This table lists the maximum shift of a host atom, defect formation energy and outward shift of the neighbours of 9 iron vacancies in crystals that contain nickel. All values were calculated with PET-OMat-S in UPET 0.3.1.

```
crystal,crystal structure,defect,max. shift of a host atom (Å),defect formation energy (eV),mean outward shift of neighbours (Å)
Fe2CoNi,P4/mmm,"Fe vacancy, cell of 31 atoms",0.19,1.34,-0.06
Fe3Ni,Cu3Au type,"Fe vacancy, cell of 31 atoms",0.11,1.56,-0.06
Fe7Ni,Cmmm,"Fe vacancy (site 4 of 4), cell of 31 atoms",0.06,1.96,-0.05
FeCo2Ni,I-4m2,"Fe vacancy, cell of 31 atoms",0.09,1.93,-0.04
Fe2Ni,Immm,"Fe vacancy, cell of 26 atoms",0.10,1.60,-0.03
FeNi4Pd2Pt,Pmm2,"Fe vacancy, −0.5% biaxial strain in the (010) plane, cell of 31 atoms",0.10,1.75,-0.03
FeNi6Pt,P4/mmm,"Fe vacancy, cell of 31 atoms",0.03,1.87,-0.02
FeNi6Sb,P4/mmm,"Fe vacancy, cell of 31 atoms",0.05,1.75,-0.02
FeNiB2,Amm2,"Fe vacancy, cell of 23 atoms",0.10,1.67,0.01
```

Which crystal has the largest maximum shift of a host atom? It is the Fe vacancy in Fe2CoNi, at 0.19 Å. The smallest belongs to the Fe vacancy in FeNi6Pt, at 0.03 Å. Now compare maximum shift of a host atom and defect formation energy. Crystals with a larger maximum shift of a host atom mostly have a lower defect formation energy. This is a tendency, not a strict rule. Here is a case that breaks the rule. The Fe vacancy in Fe7Ni has a maximum shift of a host atom of 0.06 Å, the Fe vacancy in FeNi6Pt one of 0.03 Å. So the maximum shift of a host atom is larger for the Fe vacancy in Fe7Ni. Its defect formation energy is 1.96 eV, though, and that is higher than 1.87 eV for the Fe vacancy in FeNi6Pt. These are neutral defects. Their energies are given for atoms exchanged with the pure elements.